Calculations with PBE, run in GPAW 26.7.0, supplied the maximum zone-centre phonon frequency without LO shift and volume per atom of the 10 crystals that contain barium collected in the table below.

| crystal | max. phonon at Γ, no LO shift (cm⁻¹) | volume per atom (Å³) |
|---|---|---|
| Ba6SiGeI4 (Fdd2) | 212 | 45.3 |
| BaTe (rock salt) | 88 | 44.3 |
| BaSr2AsP (P4mm) | 247 | 41.8 |
| BaPI (Cc) | 197 | 37.1 |
| BaZn (CsCl type) | 95 | 34.7 |
| Ba3SbN (Pm-3m) | 111 | 34.2 |
| BaPd2AsP (P4mm) | 272 | 21.9 |
| BaGaGeH (P3m1) | 1095 | 21.9 |
| BaF2 (Pnma) | 320 | 18.7 |
| BaSnO3 (cubic perovskite) | 569 | 14.6 |

The volume per atom and the maximum zone-centre phonon frequency without LO shift tend to pull in opposite directions: where the volume per atom is larger, the maximum zone-centre phonon frequency without LO shift is usually lower. Ba6SiGeI4 and BaZn go against the tendency: Ba6SiGeI4 has the larger volume per atom of the two (45.3 Å³ against 34.7 Å³), while its maximum zone-centre phonon frequency without LO shift is higher (212 cm⁻¹ against 95 cm⁻¹). BaTe has the lowest maximum zone-centre phonon frequency without LO shift in the table (88 cm⁻¹), and BaGaGeH the highest (1095 cm⁻¹).